Mean nearest-neighbour distance, Young's modulus and elastic constant C44: crystals of space group I-4m2

Each of the 7 crystals of space group I-4m2 in this table has its mean nearest-neighbour distance, Young's modulus and elastic constant C44 given, calculated with PET-OMat-S in UPET.

```
crystal	mean nearest-neighbour distance (Å)	Young's modulus (GPa)	C44 (GPa)
Ge2SnPb2C	2.54	60.73	32.65
Si2SnC3	1.96	321.68	162.23
NbAl2Ni	2.70	124.21	37.09
In3Sb2P	2.75	56.78	28.28
Hg5TeSe4	2.74	38.53	21.24
Al2InAs2N	2.28	93.55	41.95
TiFePdSi2	2.42	154.56	52.56
```

The elastic constant C44 ranges from 21.24 GPa for Hg5TeSe4 up to 162.23 GPa for Si2SnC3. Crystals with a higher Young's modulus mostly have a higher elastic constant C44 too. Al2InAs2N and NbAl2Ni are one counterexample. The Young's modulus of NbAl2Ni (124.21 GPa) is higher than that of Al2InAs2N (93.55 GPa), but the elastic constant C44 of NbAl2Ni (37.09 GPa) is lower than that of Al2InAs2N (41.95 GPa). A calculation of this kind does not settle whether each crystal can be made. Several may exist only on paper.